Calculated data: electron affinity and minimum direct gap of 17 films with (010) faces. Method: HSE06@PBE. Program: GPAW. Geometries were not relaxed here. They were taken from a relaxation with PBEsol.

```
crystal,crystal structure,film,electron affinity (eV),minimum direct gap (eV)
SrF2(010),Pnma,7.5 Å,0.951,8.110
Pb2TeS(010),C2/m,4.4 Å,3.077,2.136
GaInS3(010),Cc,13.3 Å,4.087,2.576
SrCa3O4(010),C2/m,6.9 Å,1.226,3.534
Sn2TeS(010),Cm,4.3 Å,3.498,1.819
Ge2SnC3(010),Imm2,"5.0 Å, H-capped",1.472,3.491
GaAlN2(010),Cm,7.9 Å,3.117,3.507
SrCl2(010),Pnnm,13.3 Å,2.137,6.450
Cd2SnO4(010),Pbam,10.0 Å,5.155,2.021
HfO2(010),–,"8 Å, Hf at the surface",1.559,3.348
MgZnO2(010),Pmmn,6.4 Å,2.633,4.012
B4PN3(010),Cm,6.8 Å,3.036,3.705
Al2GaSbP2(010),–,"12 Å, Sb at the surface",3.845,1.055
AlGa2N3(010),Imm2,9.5 Å,3.421,3.468
Ga2Se3(010),Cc,11.7 Å,3.777,2.259
Bi2O3(010),P2_1/c,8.1 Å,2.430,3.720
Ga5AsP4(010),Cm,5.8 Å,4.740,1.502
```

Minimum direct gap and electron affinity tend to move in opposite directions. Where the minimum direct gap is larger, the electron affinity is mostly smaller. An example that breaks the trend is MgZnO2(010), whose minimum direct gap of 4.012 eV is larger than the 3.491 eV of Ge2SnC3(010), but whose electron affinity of 2.633 eV is larger than the 1.472 eV of Ge2SnC3(010). SrCa3O4(010) and AlGa2N3(010) have nearly the same minimum direct gap, 3.534 eV and 3.468 eV. Their electron affinity differs clearly: 1.226 eV for SrCa3O4(010), 3.421 eV for AlGa2N3(010). Crystals that contain strontium number 3. On average their minimum direct gap is 6.031 eV. For the remaining crystals it is 2.759 eV. The minimum direct gap of SrF2(010) is 8.110 eV, the largest here. The minimum direct gap of Al2GaSbP2(010) is 1.055 eV, the smallest here.